Data for gold-doped crystals: substitution energy, change in volume per atom and distance to the site's neighbours

For 13 gold-doped crystals, the substitution energy, change in volume per atom and distance to the site's neighbours were calculated with PET-OMat-S, using UPET. The values are given in the table below.

\begin{tabular}{lrrrrr}
\hline
crystal & crystal structure & defect & substitution energy (eV) & change in volume (\%) & mean distance to neighbours (Å) \\
\hline
Si & diamond & Au-doped, cell of 54 atoms & 1.26 & 0.4 & 2.4219 \\
Co2PdPtSi2 & P-4m2 & Au-doped, cell of 24 atoms & 0.92 & 0.8 & 2.6749 \\
Nb3Ir & Pm-3n & Au-doped, cell of 32 atoms & 1.40 & 0.5 & 2.9348 \\
PbSe & rock salt & Au-doped, cell of 32 atoms & 1.98 & -2.2 & 2.9561 \\
ZnBeO2 & I-42d & Au-doped, cell of 40 atoms & 4.48 & 1.6 & 2.2368 \\
PtN2 & Pa-3 & Au-doped, cell of 24 atoms & 2.32 & 1.7 & 2.1712 \\
ThNi2 & cubic Laves & Au-doped, cell of 24 atoms & 0.02 & 2.5 & 2.6752 \\
RuB2 & Pmmn & Au-doped, cell of 24 atoms & 3.98 & 2.8 & 2.3055 \\
Mg3AlPt2 & Fd-3m & Au-doped, cell of 24 atoms & 0.95 & 1.0 & 2.8777 \\
ZrPd7As2 & I4/mmm & Au-doped, cell of 30 atoms & 0.66 & 0.8 & 2.8736 \\
Li6ZnCd & R-3m & Au-doped, cell of 32 atoms & -1.24 & -1.6 & 2.9265 \\
Zn2SiO4 & I-42d & Au-doped, cell of 28 atoms & 4.51 & 2.4 & 2.2605 \\
PtIr & Pmmn & Au-doped, cell of 32 atoms & 0.69 & 0.4 & 2.8084 \\
\hline
\end{tabular}

The largest distance to the site's neighbours in the table is found for Au-doped PbSe (2.9561 Å), the smallest for Au-doped PtN2 (2.1712 Å). A larger change in volume per atom tends to go with a smaller distance to the site's neighbours in this table. Au-doped Mg3AlPt2 and Au-doped Si run against this tendency. Although Au-doped Mg3AlPt2 has the larger change in volume per atom (1.0 %, compared with 0.4 % for Au-doped Si), its distance to the site's neighbours of 2.8777 Å is larger than the 2.4219 Å of Au-doped Si. A further exception is given by Au-doped ThNi2 and Au-doped ZnBeO2. The larger change in volume per atom is found for Au-doped ThNi2 (2.5 % against 1.6 %), yet its distance to the site's neighbours (2.6752 Å) is larger than that of Au-doped ZnBeO2 (2.2368 Å).